Using VASP and the HSE06 method, we computed the electron affinity and ionisation energy for 14 films that contain gallium, and the table gathers them in one place. The atomic positions and cell shapes come from an earlier relaxation with r2SCAN, a different method from the one used for the values themselves.

| crystal | crystal structure | film | electron affinity (eV) | ionisation energy (eV) |
|---|---|---|---|---|
| AlGa4Sb5(100) | Imm2 | 8.7 Å | 3.73 | 5.0 |
| GaTlSe2(100) | I4/mcm | 4.0 Å | 4.62 | 6.1 |
| AlGa2SbAs2(11-20) | P3m1 | 6.2 Å | 4.62 | 5.4 |
| GaCuO2(10-10) | R-3m | 5.1 Å | 5.15 | 5.3 |
| Al3GaBiAs3(11-20) | R3m | 10.3 Å | 4.10 | 5.0 |
| GaAlAs2(11-20) | R3m | 6.0 Å | 4.73 | 5.6 |
| GaHgSbTe(11-20) | R3m | 11.1 Å | 3.92 | 5.1 |
| GaIn4Sb3As2(010) | Cm | 8.9 Å | 3.62 | 5.1 |
| Al3Ga2Sb5(11-20) | R3m | 6.5 Å | 4.60 | 5.2 |
| Al3Ga2As5(11-20) | R3m | 6.0 Å | 4.74 | 5.7 |
| GaP(0001) | R-3m | 6.4 Å | 2.60 | 5.2 |
| GaInP2(11-20) | P3m1 | 6.0 Å | 4.15 | 5.9 |
| ScGaN2(11-20) | P3m1 | 8.4 Å | 2.11 | 5.0 |
| GaInS3(110) | C2/m | 11.0 Å | 5.08 | 6.2 |

On average, the ionisation energy is 5.7 eV for the 3 crystals that contain indium and 5.3 eV for the remaining ones. Crystals with a larger electron affinity tend to have a higher ionisation energy as well. One exception is GaCuO2(10-10). Its electron affinity of 5.15 eV is larger than the 4.62 eV of GaTlSe2(100), but its ionisation energy, at 5.3 eV, is lower than that of GaTlSe2(100), at 6.1 eV.